The table lists the density, elastic constant C33, elastic constant C44 and Young's modulus of 14 crystals of space group P-4m2. I calculated all values with PET-OMat-S in UPET.

```
crystal,density (g/cm³),C33 (GPa),C44 (GPa),Young's modulus (GPa)
Ni2SbBr,6.4,148.44,10.2,37
TiAl2GaSb2As2,4.3,71.36,19.7,51
LuMgAl3In3,6.0,83.13,13.6,53
InAlSb2,4.8,61.20,29.7,57
Zn2TeSe,5.3,66.21,31.2,60
GaAlP2,3.2,122.95,61.5,120
MnAl2ReSn2,8.0,210.09,51.1,131
ZrHfAlAsTe2,7.9,107.96,62.7,132
Zr2HfNbO8,7.1,249.51,12.2,138
Si3Ge,3.1,136.90,69.1,139
TiTaAl3Co3,7.4,209.55,78.9,155
MnFeNi3Cu3,8.5,198.71,95.2,166
MnFeNi3Pt3,13.7,259.58,109.5,220
FeNi3PtRu3,12.0,300.06,144.7,283
```

Crystals with a higher density mostly have a higher elastic constant C33 as well. The tendency does not hold for Zn2TeSe and Si3Ge. With 5.3 g/cm³ against 3.1 g/cm³, Zn2TeSe has the higher density, but its elastic constant C33, 66.21 GPa, is lower than that of Si3Ge, 136.90 GPa.

For the crystals that contain iron, 3 in all, the mean density comes to 11.4 g/cm³, against 5.8 g/cm³ for the remaining ones. MnAl2ReSn2 and ZrHfAlAsTe2 have nearly the same density (8.0 g/cm³ and 7.9 g/cm³) but clearly different values of the elastic constant C33 (210.09 GPa and 107.96 GPa). Of the crystals in the table, MnFeNi3Pt3 has the highest density, at 13.7 g/cm³, and Si3Ge has the lowest density, at 3.1 g/cm³.